# Crystals that contain calcium: calculated band gaps

Below are 10 crystals that contain calcium. Their band gaps come from PBEsol calculations carried out in GPAW. The structures used here had first been relaxed with PBE. The mean atomic mass needs no calculation beyond the formula itself.

```
crystal      structure  mean atomic mass (u)  band gap (eV)
SrCaTa2O6       P4/mmm                 58.56            0.0
CaTiSnPbO6         I-4                 50.98            2.4
CaIrO3            Cmcm                 56.06            0.0
CaWO4           I4_1/a                 47.99            4.0
CaMoO4          I4_1/a                 33.34            3.3
Sr3CaPtO6         R-3c                 54.00            2.2
CaSn3       Cu3Au type                 99.05            0.0
Ca2TeO            R-3m                 55.94            0.5
CaS          rock salt                 36.07            2.3
CaBi2O4         spinel                 74.58            1.6
```

Crystals with a higher mean atomic mass mostly have a smaller band gap. For CaBi2O4 and CaIrO3, the mean atomic mass is 74.58 u and 56.06 u, and the band gap is 1.6 eV and 0.0 eV. Here the crystal with the higher mean atomic mass has the larger band gap, against the tendency.